**Net spin moment per atom, density of states near the Fermi level and degree of spin polarisation near the Fermi level for a set of crystals that contain vanadium**

Here we compare 7 crystals that contain vanadium. For each one the table gives the net spin moment per atom, density of states near the Fermi level and degree of spin polarisation near the Fermi level. The values come from rSCAN calculations in VASP. All structures are first relaxed with PBE+D3(BJ). Only then do we compute the values.

```
crystal,structure,net moment per atom (μB),DOS within 0.2 eV of the Fermi level (states/eV per atom),degree of spin polarisation (%)
V2Se2S,P-3m1,0.800,0.7,100
VTeBrCl,Imm2,0.460,0.5,88
VSBrCl,Imm2,0.250,0.2,98
VReSeS3,P3m1,0.226,0.5,5
VPtS4,P2/m,0.188,0.4,66
Hf2VTe3Se3,P3m1,0.135,0.4,54
Ti2VTe3Se3,P3m1,0.127,0.5,36
```

The net spin moment per atom of V2Se2S is 0.800 μB. This is the largest value here. The smallest value belongs to Ti2VTe3Se3, at 0.127 μB. As a rule, a larger net spin moment per atom comes with a higher degree of spin polarisation near the Fermi level. The rule is a tendency, not a law. An exception is VReSeS3 against Hf2VTe3Se3. Its net spin moment per atom is larger (0.226 μB against 0.135 μB), yet its degree of spin polarisation near the Fermi level is lower (5 % against 54 %).